The data set covers 12 gallium-doped crystals. For each crystal it gives change in volume per atom and distance to the site's neighbours, calculated with PBE using VASP.

```
crystal	crystal structure	defect	change in volume (%)	mean distance to neighbours (Å)
InN	wurtzite	Ga-doped, cell of 36 atoms	-1.6	2.0126
SiGe2Sn	R3m	Ga-doped, cell of 28 atoms	0.0	2.5188
Al3Ag	P4/mmm	Ga-doped, −1% biaxial strain in the (001) plane, cell of 32 atoms	0.1	2.8706
ZnAl6	R-3m	Ga-doped, cell of 28 atoms	0.3	2.8521
ZnSiN2	P3m1	Ga-doped, cell of 36 atoms	0.6	1.9449
WSi2	I4/mmm	Ga-doped, cell of 27 atoms	0.7	2.6614
Co3IrSi4	R3	Ga-doped, cell of 32 atoms	0.7	2.6506
MgZn2	cubic Laves	Ga-doped, cell of 24 atoms	0.7	2.6475
NiCu2	fluorite	Ga-doped, cell of 24 atoms	1.0	2.3636
Zn5In	R32	Ga-doped, cell of 24 atoms	1.2	2.8709
AlCuSn2O6	R3	Ga-doped, cell of 40 atoms	1.2	2.0442
NiO	R-3m	Ga-doped, cell of 28 atoms	1.3	2.0379
```

Knowing the distance to the site's neighbours of a crystal here says little about its change in volume per atom.